For 16 films that contain nitrogen, the electron affinity, band gap and ionisation energy listed here come from calculations with HSE06@PBE, carried out in GPAW. The crystal structures used here had previously been brought to equilibrium with PBEsol.

| crystal | crystal structure | film | electron affinity (eV) | band gap (eV) | ionisation energy (eV) |
|---|---|---|---|---|---|
| Ca2HN(10-10) | P-3m1 | 12.0 Å | 1.286 | 1.466 | 2.8 |
| TaNO(010) | P2_1/c | 5.0 Å | 2.298 | 1.715 | 4.0 |
| Y2AlGaN4(010) | Cm | 7.0 Å | 1.833 | 2.574 | 4.4 |
| Mg2Be4P3N(010) | Cm | 7.0 Å | 3.114 | 2.124 | 5.2 |
| AlBPN(11-20) | R3m | 4.7 Å | 4.319 | 1.394 | 5.7 |
| AlIn3N4(11-20) | P3m1 | 5.1 Å | 4.533 | 1.411 | 5.9 |
| Sr2CN2Cl2(010) | C2/m | 4.2 Å | 1.705 | 4.312 | 6.0 |
| GaInN2(100) | Pmn2_1 | 10.0 Å | 4.399 | 1.824 | 6.2 |
| MgSiN2(110) | I-42d | 9.8 Å | 2.319 | 3.940 | 6.3 |
| AlN(11-20) | wurtzite | 7.8 Å | 2.560 | 4.019 | 6.6 |
| Zr3Si3N6Cl2F4(010) | – | 7 Å, Cl at the surface | 2.473 | 4.265 | 6.7 |
| AlAsN2O(010) | Cc | 5.8 Å | 3.855 | 3.212 | 7.1 |
| Si2CN4(100) | Aea2 | 5.5 Å | 2.321 | 4.985 | 7.3 |
| Ge2N2O(010) | Cc | 10.8 Å | 4.290 | 3.248 | 7.5 |
| BN(11-20) | wurtzite | 10.2 Å | 2.087 | 5.511 | 7.6 |
| SiGeN2O(100) | P2_1 | 9.6 Å | 3.328 | 4.406 | 7.7 |

There is a general trend linking the two properties. Crystals whose ionisation energy is higher mostly have a band gap that is larger too. The comparison between AlAsN2O(010) and Sr2CN2Cl2(010) breaks the pattern. The ionisation energy is 7.1 eV for AlAsN2O(010) and 6.0 eV for Sr2CN2Cl2(010), but the band gap of AlAsN2O(010), 3.212 eV, is smaller than the 4.312 eV found for Sr2CN2Cl2(010). Likewise, the ionisation energy of AlBPN(11-20) is higher than that of TaNO(010), 5.7 eV against 4.0 eV, and still its band gap is smaller, with 1.394 eV for AlBPN(11-20) compared with 1.715 eV for TaNO(010). A near tie in ionisation energy (7.5 eV for Ge2N2O(010), 7.6 eV for BN(11-20)) does not carry over to the band gap, which is 3.248 eV for Ge2N2O(010) and 5.511 eV for BN(11-20).